The table lists effective hole mass, extinction coefficient at 193 nm and minimum direct gap for 9 crystals that contain silicon, calculated with PBEsol in VASP. The mean atomic mass follows directly from the composition and was not calculated.

| crystal | structure | hole mass (mₑ) | extinction coefficient at 193 nm | mean atomic mass (u) | minimum direct gap (eV) |
|---|---|---|---|---|---|
| ZnBeSi2As4 | I-42m | 0.179 | 2.7 | 54 | 0.6 |
| Mg2SiSnAs4 | I-4 | 0.219 | 2.4 | 62 | 1.0 |
| MgCuAgSiSe4 | I-4 | 0.283 | 2.0 | 67 | 0.7 |
| Si2PN3 | P2_1 | 0.756 | 2.0 | 22 | 2.3 |
| ZnSiN2 | Pna2_1 | 1.176 | 1.3 | 30 | 3.6 |
| Si5SnN8 | Pm | 1.257 | 0.8 | 27 | 3.1 |
| Zn4SiGeO8 | I-4 | 2.788 | 0.4 | 35 | 2.4 |
| ZnSiO3 | R3c | 1.998 | 0.3 | 28 | 3.7 |
| SrSiO3 | cubic perovskite | 0.860 | 0.1 | 33 | 3.6 |

The extinction coefficient at 193 nm and the minimum direct gap tend to move in opposite directions: a higher extinction coefficient at 193 nm mostly comes with a smaller minimum direct gap. ZnSiN2 does not fit this trend. Its extinction coefficient at 193 nm is higher than that of Zn4SiGeO8 (1.3 against 0.4), yet its minimum direct gap is larger (3.6 eV against 2.4 eV). The extinction coefficient at 193 nm is highest for ZnBeSi2As4, at 2.7, and lowest for SrSiO3, at 0.1.